Data brief: density of states near the Fermi level and Fermi velocity of crystals of two elements

The table lists density of states near the Fermi level and Fermi velocity for 10 crystals of two elements. All values were calculated with MS2 in GPAW 26.7.0. All crystal structures come from an earlier relaxation with r2SCAN+D3(BJ).

```
crystal,DOS within 0.2 eV of the Fermi level (states/eV per atom),mean Fermi velocity (×10⁵ m/s)
CuTe (rock salt),0.5,9.7
CuTe (NiAs type),0.5,7.8
GaS (NiAs type),0.3,7.8
CuTe (Pmmn),0.3,7.6
GaS (P6_3/mmc),0.3,6.8
TaS2 (R-3m),0.5,5.2
HfTe2 (R-3m),0.2,4.5
HBr (rock salt),0.4,3.8
TiSe2 (CdI2 type),0.2,3.3
TaS2 (R3m),0.8,2.6
```

There is no clear pattern between the density of states near the Fermi level and the Fermi velocity in this data. Of the crystals listed, 3 contain copper. On average, their Fermi velocity is 8.4 ×10⁵ m/s. For the others it is 4.9 ×10⁵ m/s.